For 11 crystals of three elements we calculated the refractive index at 589 nm and median optical transition energy with mBJ, using VASP 6.6.1, and the results are collected in the table below. Each structure was first relaxed with HSE06, and these calculations started from the result.

| crystal | structure | refractive index at 589 nm | median optical transition energy (eV) |
|---|---|---|---|
| BeGeP2 | I-42d | 3.2 | 5.3 |
| TiGeO3 | cubic perovskite | 2.9 | 5.6 |
| ZrGeO3 | cubic perovskite | 2.8 | 5.5 |
| HfGeO3 | cubic perovskite | 2.7 | 5.5 |
| TiSnO3 | P4mm | 2.5 | 6.6 |
| PbTiO3 | P4mm | 2.3 | 7.1 |
| Mg3ZnS4 | P-43m | 2.0 | 8.3 |
| Mg5HgO6 | P-6m2 | 1.6 | 9.6 |
| Mg5CdO6 | P-6m2 | 1.6 | 12.6 |
| CaHF | P4/nmm | 1.5 | 11.7 |
| CaHF | half-Heusler | 1.5 | 11.7 |

Each step down the group decreases the refractive index at 589 nm, as the series TiGeO3 2.9, ZrGeO3 2.8, HfGeO3 2.7 shows. On the whole, crystals with a higher refractive index at 589 nm tend to have a lower median optical transition energy, although the trend is not without exceptions. TiGeO3 and HfGeO3 run against this tendency. Although the refractive index at 589 nm of TiGeO3 is higher, 2.9 as against 2.7, its median optical transition energy (5.6 eV) is higher than that of HfGeO3 (5.5 eV).